## Point defects in crystals that contain hafnium and their maximum shift of a host atom, outward shift of the neighbours and defect formation energy

The table below lists the maximum shift of a host atom, outward shift of the neighbours and defect formation energy of 9 point defects in crystals that contain hafnium, calculated with SevenNet-0 in SevenNet.

```
crystal    crystal structure                                               defect  max. shift of a host atom (Å)  mean outward shift of neighbours (Å)  defect formation energy (eV)
HfSnO4                  Cmmm                         Sn vacancy, cell of 23 atoms                            0.5                                 0.234                        10.898
HfTiPb2O6               Pmm2  O vacancy (next to 1 Hf and 1 Ti), cell of 39 atoms                            0.3                                 0.130                         5.090
ZrHf2TiO8              I-42m                  Ti-on-Hf antisite, cell of 24 atoms                            0.3                                -0.168                         1.571
HfTi2                  P-3m1         Ti vacancy (next to 12 Ti), cell of 23 atoms                            0.2                                -0.015                         1.640
HfTa3WC5                 R3m            C vacancy (site 1 of 5), cell of 29 atoms                            0.2                                 0.092                         1.071
ZrHfSi2O8              I-4m2           Si vacancy (site 2 of 2), cell of 35 atoms                            0.1                                 0.081                        14.121
Hf2Si2PI                P4mm                          P vacancy, cell of 23 atoms                            0.1                                 0.103                         1.794
HfN                NiAs type                          N vacancy, cell of 35 atoms                            0.1                                -0.028                        -0.211
ZrHfO4                  Pmmn                  Hf-on-Zr antisite, cell of 48 atoms                            0.0                                -0.028                        -0.615
```

In general, a larger outward shift of the neighbours goes with a higher defect formation energy in this table, though not in every case. For the O vacancy in HfTiPb2O6 and the Si vacancy in ZrHfSi2O8, the tendency is reversed. Although the O vacancy in HfTiPb2O6 has the larger outward shift of the neighbours (0.130 Å against 0.081 Å), its defect formation energy of 5.090 eV is lower than that of the Si vacancy in ZrHfSi2O8, 14.121 eV. Of all entries, the Sn vacancy in HfSnO4 has the largest outward shift of the neighbours (0.234 Å) and the Ti-on-Hf antisite in ZrHf2TiO8 the smallest (-0.168 Å). Only neutral defects are considered. The energies take the pure elements as the source and sink of exchanged atoms.